### Calculated transverse speed of sound and band gap of crystals that contain phosphorus

This table gives the transverse speed of sound and band gap of 16 crystals that contain phosphorus. The figures were calculated, using PBE within VASP 6.6.1.

| crystal | structure | transverse speed of sound (km/s) | band gap (eV) |
|---|---|---|---|
| Li4ZnCd3P4 | P-43m | 3.05 | 0.791 |
| Al4InP5 | R3m | 3.88 | 1.169 |
| Lu2PN | P4/mmm | 3.10 | 0.000 |
| Ga2TlP3 | I-4m2 | 2.75 | 0.332 |
| Ga4Sb3P | P-43m | 2.50 | 0.000 |
| GaIn2As2P | Imm2 | 2.46 | 0.000 |
| In6SbAs2P3 | P31m | 2.25 | 0.000 |
| Al2BAs2P | Imm2 | 3.92 | 0.562 |
| Al4As3P | Amm2 | 3.55 | 1.344 |
| In2SbP | P3m1 | 2.09 | 0.000 |
| In6Sb2AsP3 | P31m | 2.17 | 0.000 |
| AlInP2 | P-4m2 | 3.25 | 1.571 |
| NaScPBr | R3m | 2.49 | 2.098 |
| SrLi2MgP2O8 | P-3 | 3.94 | 5.708 |
| Al4AsP3 | P-43m | 4.12 | 1.309 |
| Li3LaSbP | P3m1 | 2.80 | 0.348 |

Of the crystals listed, Al4AsP3 has the highest transverse speed of sound (4.12 km/s) and In2SbP the lowest (2.09 km/s). The band gap and the transverse speed of sound tend to rise together: a larger band gap mostly goes with a higher transverse speed of sound. The trend does not hold for NaScPBr and Al2BAs2P. Although the band gap of NaScPBr is larger (2.098 eV against 0.562 eV), its transverse speed of sound of 2.49 km/s is lower than the 3.92 km/s of Al2BAs2P.